**Volume per atom and lattice parameter b for a set of crystals of space group Fmmm that contain silicon**

Each row holds one of 8 crystals of space group Fmmm that contain silicon, together with its volume per atom and lattice parameter b. The values come from HSE06 calculations run in the unnamed plane-wave code.

| crystal | volume per atom (Å³) | b (Å) |
|---|---|---|
| ZrTaSi | 17.33 | 8.81 |
| HfTaSi | 17.11 | 8.80 |
| TaNbSi | 16.07 | 8.72 |
| TaMoSi | 15.11 | 8.42 |
| HfMoSi | 16.05 | 8.40 |
| NbMoSi | 15.12 | 8.39 |
| ZrMoSi | 16.15 | 8.34 |
| TiMoSi | 14.60 | 8.27 |

On the whole, volume per atom follows lattice parameter b: where the lattice parameter b is larger, the volume per atom tends to be larger. For TaMoSi and ZrMoSi the tendency is reversed: lattice parameter b 8.42 Å against 8.34 Å, volume per atom 15.11 Å³ against 16.15 Å³, so TaMoSi has the larger lattice parameter b but the smaller volume per atom.